### Crystals that contain antimony: formation energy, density and mean nearest-neighbour distance

Calculations with PBEsol in VASP 6.6.1 were performed for 12 crystals that contain antimony, and the resulting formation energy, density and mean nearest-neighbour distance are collected in the table below. The mean atomic mass is determined by the formula alone and does not come from the calculations.

```
crystal              mean atomic mass (u)  formation energy (eV/atom)  density (g/cm³)  mean nearest-neighbour distance (Å)
La2Sb (I4/mmm)                        133                       −0.93              7.0                                3.277
AlGaInBiSb4 (Aem2)                    113                        0.06              5.6                                2.741
GaIn3Sb4 (R3m)                        113                       −0.07              5.6                                2.756
SbSI (P2_1/m)                          94                       −0.43              4.8                                2.709
Nb4Sb2O (P-6m2)                        90                       −0.45              8.2                                2.386
Al2GaIn5Sb2As6 (Pm)                    87                       −0.18              5.2                                2.576
ZnSnSbP (Cc)                           84                       −0.08              5.3                                2.470
Ga3B2Sb5 (R3m)                         84                        0.23              5.8                                2.436
AlGa3Sb3N (Pmm2)                       77                       −0.01              5.6                                2.404
AlB4Sb5 (R3m)                          68                        0.39              5.7                                2.303
Al4SbAs3 (Cm)                          57                       −0.33              3.9                                2.481
Al6SbAs4P (Cm)                         51                       −0.38              3.6                                2.440
```

Crystals with a higher mean atomic mass mostly have a larger mean nearest-neighbour distance as well. Nb4Sb2O and Al4SbAs3 run against this tendency. Although Nb4Sb2O has the higher mean atomic mass (90 u, compared with 57 u for Al4SbAs3), its mean nearest-neighbour distance of 2.386 Å is smaller than the 2.481 Å of Al4SbAs3. La2Sb is found to have the largest mean nearest-neighbour distance in the table (3.277 Å), while AlB4Sb5 has the smallest (2.303 Å).